Band gaps of crystals of two elements

We ran r2SCAN+D4 calculations in VASP 6.6.1 for 13 crystals of two elements. The table shows the resulting band gaps. All calculations start from structures relaxed with PBEsol. The mean atomic mass is not a calculated result. It follows from the formula.

```json
[
  {"crystal": "SiO2 (P4_12_12)", "band gap (eV)": 6.21, "mean atomic mass (u)": 20},
  {"crystal": "SiO2 (P3_221)", "band gap (eV)": 6.48, "mean atomic mass (u)": 20},
  {"crystal": "SiC (zinc blende)", "band gap (eV)": 1.73, "mean atomic mass (u)": 20},
  {"crystal": "LiCl (wurtzite)", "band gap (eV)": 6.70, "mean atomic mass (u)": 21},
  {"crystal": "Ga2O3 (C2/m)", "band gap (eV)": 2.94, "mean atomic mass (u)": 37},
  {"crystal": "GaN (rock salt)", "band gap (eV)": 1.12, "mean atomic mass (u)": 42},
  {"crystal": "NaBr (Cmcm)", "band gap (eV)": 4.49, "mean atomic mass (u)": 51},
  {"crystal": "Al5Ag3 (Amm2)", "band gap (eV)": 0.00, "mean atomic mass (u)": 57},
  {"crystal": "ZnSe (wurtzite)", "band gap (eV)": 2.00, "mean atomic mass (u)": 72},
  {"crystal": "CdSe (wurtzite)", "band gap (eV)": 1.14, "mean atomic mass (u)": 96},
  {"crystal": "Ag2Te (P2_1/c)", "band gap (eV)": 0.00, "mean atomic mass (u)": 114},
  {"crystal": "La8Te (P-62m)", "band gap (eV)": 0.00, "mean atomic mass (u)": 138},
  {"crystal": "HgSe (wurtzite)", "band gap (eV)": 0.00, "mean atomic mass (u)": 140}
]
```

The band gap decreases steadily along ZnSe 2.00 eV, CdSe 1.14 eV, HgSe 0.00 eV. The mean atomic mass and the band gap tend to move in opposite directions.

NaBr and SiC go against this tendency. NaBr has the higher mean atomic mass (51 u against 20 u), but its band gap is larger (4.49 eV against 1.73 eV). The mean band gap is 5.21 eV for the 3 crystals that contain oxygen. It is 1.72 eV for all other entries.